# Density, mean nearest-neighbour distance and net spin moment per atom of crystals that contain niobium

The table lists the density, mean nearest-neighbour distance and net spin moment per atom of 10 crystals that contain niobium, calculated with PBEsol in VASP.

```
crystal             density (g/cm³)  mean nearest-neighbour distance (Å)  net moment per atom (μB)
HfTi2NbO8 (C2/m)              6.114                                 1.99                     0.055
NbVIn2O6 (R-3)                6.737                                 2.04                     0.155
Nb2VN3 (I4/mmm)               7.771                                 2.09                     0.113
GdNbO4 (C2/c)                 6.996                                 1.96                     1.167
NbV3O8 (C2/m)                 5.065                                 1.94                     0.333
NbFeO4 (Cmcm)                 4.604                                 1.86                     0.796
TiTaNb2Co8 (P3m1)            10.153                                 2.46                     0.245
Nb2Cr3WN6 (Cmmm)              8.832                                 2.10                     0.542
TaNb2AlCo8 (R3m)             10.001                                 2.44                     0.002
TiNbSn2O6 (P4/mmm)            6.307                                 2.12                     0.024
```

As a rule, a larger mean nearest-neighbour distance goes with a higher density, though not in every case. The tendency fails for TiNbSn2O6 and Nb2VN3. Although TiNbSn2O6 has the larger mean nearest-neighbour distance (2.12 Å against 2.09 Å), its density is lower (6.307 g/cm³ against 7.771 g/cm³). Nb2Cr3WN6 (mean nearest-neighbour distance 2.10 Å) and TiNbSn2O6 (mean nearest-neighbour distance 2.12 Å) are close in mean nearest-neighbour distance but differ clearly in density, 8.832 g/cm³ against 6.307 g/cm³.